# Calculated minimum direct gap and effective electron mass of crystals that contain oxygen

The table reports minimum direct gap and effective electron mass for 10 crystals that contain oxygen. These values were not measured but calculated, with RPBE in Quantum ESPRESSO. Prior to these calculations, the structures were relaxed with PBEsol. It should be kept in mind that the mean atomic mass follows from the formula and is not a calculated result.

| crystal | minimum direct gap (eV) | mean atomic mass (u) | electron mass (mₑ) |
|---|---|---|---|
| Si2GeO6 (C2) | 5.15 | 25 | 0.554 |
| Hf2SiGeO8 (I-4) | 4.93 | 49 | 1.239 |
| Si2SnO6 (C2) | 3.78 | 30 | 0.613 |
| Li2TaNbO6 (R-3) | 3.10 | 38 | 0.637 |
| ZrTiGe2O6 (I4mm) | 2.73 | 38 | 0.436 |
| SnPbO3 (cubic perovskite) | 2.66 | 75 | 0.254 |
| HfPbO3 (cubic perovskite) | 2.60 | 87 | 0.281 |
| PbZrO3 (cubic perovskite) | 2.57 | 69 | 0.285 |
| Sr2TiPbO6 (I4/m) | 1.87 | 53 | 0.401 |
| TaAsO4 (Cmmm) | 1.13 | 53 | 0.353 |

- The effective electron mass is largest for Hf2SiGeO8 (1.239 mₑ) and smallest for SnPbO3 (0.254 mₑ).
- Across the table, a larger effective electron mass mostly coincides with a lower mean atomic mass.
- The tendency does not hold for Hf2SiGeO8 and Si2GeO6. With an effective electron mass of 1.239 mₑ, Hf2SiGeO8 exceeds Si2GeO6 (0.554 mₑ), but its mean atomic mass, 49 u, is higher than that of Si2GeO6, 25 u.